I calculated the minimum direct gap and electron affinity of 10 films with (10-11) faces with PBEsol, using GPAW, and collect the results in the table below.

| crystal | crystal structure | film | minimum direct gap (eV) | electron affinity (eV) |
|---|---|---|---|---|
| Al2O3(10-11) | R-3c | 7.9 Å | 3.8 | 3.573 |
| TiO2(10-11) | P6_222 | 7.8 Å | 3.6 | 4.482 |
| Si(10-11) | P6_3/mmc | 10.3 Å, H-capped | 1.1 | 3.849 |
| Ge(10-11) | P6_3/mmc | 7.7 Å, H-capped | 0.9 | 3.561 |
| BaCd2Sb2(10-11) | P-3m1 | 7.3 Å | 0.8 | 3.191 |
| Sn(10-11) | P6_3/mmc | 8.8 Å, H-capped | 0.7 | 3.958 |
| BaGe3(10-11) | P6_3/mmc | 3.8 Å | 0.6 | 3.166 |
| SrZn2Sb2(10-11) | P-3m1 | 6.9 Å | 0.5 | 3.791 |
| Ti2O3(10-11) | R-3c | 4.2 Å | 0.3 | 3.396 |
| B6As(10-11) | R-3m | 9.7 Å | 0.3 | 5.290 |

Across this set, the minimum direct gap does not follow the electron affinity in any clear way.